Maximum zone-centre phonon frequency without LO shift and elastic constant C11 calculated for crystals of two elements

The following table gathers 10 crystals of two elements. For each of them, the maximum zone-centre phonon frequency without LO shift and elastic constant C11 were obtained by calculation with HISS in the unnamed plane-wave code.

\begin{tabular}{lrrr}
\hline
crystal & structure & max. phonon at Γ, no LO shift (cm⁻¹) & C11 (GPa) \\
\hline
V2W & I4/mmm & 277.4 & 286 \\
Au3N & ReO3 type & 495.1 & 203 \\
Ag3P & ReO3 type & 358.6 & 119 \\
Cd2Si & antifluorite & 182.7 & 98 \\
Al2Co & antifluorite & 340.8 & 217 \\
Zn2Si & antifluorite & 236.8 & 119 \\
Pt3Re & I4/mmm & 204.2 & 500 \\
NbAu3 & P4/mmm & 202.4 & 235 \\
In2Pd & antifluorite & 153.2 & 125 \\
In2Rh & antifluorite & 168.0 & 156 \\
\hline
\end{tabular}

For the crystals at hand, the maximum zone-centre phonon frequency without LO shift does not follow the elastic constant C11 in any recognisable way. Of all the crystals in the table, Pt3Re has the highest elastic constant C11, 500 GPa, and Cd2Si the lowest, 98 GPa.